Listed below are 10 crystals that contain zirconium with their formation energies, calculated in VASP 6.6.1 at the r2SCAN+D3(BJ) level. Unlike the other columns, the mean atomic mass comes directly from the formula.

```
crystal,structure,formation energy (eV/atom),mean atomic mass (u)
Zr2HfSnTe8,Cm,-0.80,125.0
Zr3TiTe8,R-3m,-0.98,111.9
ZrTe2,Cmce,-1.05,115.5
Zr3Te5Se,R3,-1.14,110.1
ZrWSeS3,P3m1,-1.15,75.0
ZrHf3Te5Se3,Cm,-1.20,125.1
ZrSe2,P6_3/mmc,-1.41,83.1
ZrHfTi2Se8,P3m1,-1.42,83.1
Zr3TeSe5,P3m1,-1.49,88.5
ZrTiSe2S2,Cm,-1.56,60.2
```

Crystals with a higher formation energy tend to have a higher mean atomic mass. The tendency does not hold for Zr3TiTe8 compared with ZrHf3Te5Se3. Although the formation energy of Zr3TiTe8 is higher, at -0.98 eV/atom against -1.20 eV/atom, its mean atomic mass of 111.9 u is lower than the 125.1 u of ZrHf3Te5Se3.

The 7 crystals that contain selenium have a mean formation energy of -1.34 eV/atom, the others a mean of -0.94 eV/atom. A similar formation energy does not imply a similar mean atomic mass: Zr3Te5Se has -1.14 eV/atom and 110.1 u, ZrWSeS3 has -1.15 eV/atom and 75.0 u.